Calculated values of elastic constant C12, mean nearest-neighbour distance and elastic constant C11 across crystals of two elements

Below we give the elastic constant C12, mean nearest-neighbour distance and elastic constant C11 for 15 crystals of two elements, as calculated with PBE in VASP.

\begin{tabular}{lrrrr}
\hline
crystal & structure & C12 (GPa) & mean nearest-neighbour distance (Å) & C11 (GPa) \\
\hline
LuMg & CsCl type & 38.77 & 3.23 & 57.9 \\
MgW2 & cubic Laves & 134.80 & 2.84 & 227.0 \\
AgBr & rock salt & 31.82 & 2.92 & 53.0 \\
LaP & rock salt & 27.50 & 3.02 & 162.9 \\
LaN & rock salt & 81.59 & 2.65 & 205.4 \\
HgTe & P3\_121 & 1.40 & 2.74 & 17.3 \\
Hf2Si & R-3m & 94.52 & 2.60 & 127.0 \\
PdS & P4\_2/m & 88.19 & 2.35 & 159.9 \\
SrAl2 & cubic Laves & 24.56 & 3.10 & 95.0 \\
Si7Sn & I-42m & 51.26 & 2.40 & 134.9 \\
CsHg2 & cubic Laves & 7.81 & 3.65 & 14.8 \\
VMn & CsCl type & 119.09 & 2.49 & 491.3 \\
LiAl3 & I4/mmm & 26.33 & 2.85 & 122.4 \\
YAg & CsCl type & 53.28 & 3.16 & 93.3 \\
WPb2 & P6\_222 & 63.29 & 2.99 & 116.2 \\
\hline
\end{tabular}

The elastic constant C12 and the elastic constant C11 follow a common trend: where the elastic constant C12 is higher, the elastic constant C11 is usually higher too. The trend does not hold for WPb2 and LaP. Although the elastic constant C12 of WPb2 is higher (63.29 GPa against 27.50 GPa), its elastic constant C11 is lower (116.2 GPa against 162.9 GPa). VMn has the highest elastic constant C11 in the table (491.3 GPa), and CsHg2 has the lowest elastic constant C11 (14.8 GPa).